## Computed formation energy and mean nearest-neighbour distance for crystals of space group P-6m2

I ran PET-MAD-S 1.6 calculations in UPET 0.3.1 for 8 crystals of space group P-6m2, and the table below gives the formation energy and mean nearest-neighbour distance that came out of them.

```
crystal,formation energy (eV/atom),mean nearest-neighbour distance (Å)
SrAlGa,-0.467,2.8482
Zr5HfN6,-1.968,2.2800
Cd3Pb3B2C2,1.129,2.3975
Y4P2Se3,-1.625,2.8142
HfNb2WN4,-1.151,2.1806
CdCuPF,-0.743,2.2572
BaSb,-1.220,3.2918
LiScSe2,-1.648,2.6468
```

Of all the crystals in the table, BaSb has the largest mean nearest-neighbour distance, at 3.2918 Å, while HfNb2WN4 has the smallest, at 2.1806 Å. Sorting the table by mean nearest-neighbour distance does not bring the formation energy into any recognisable order.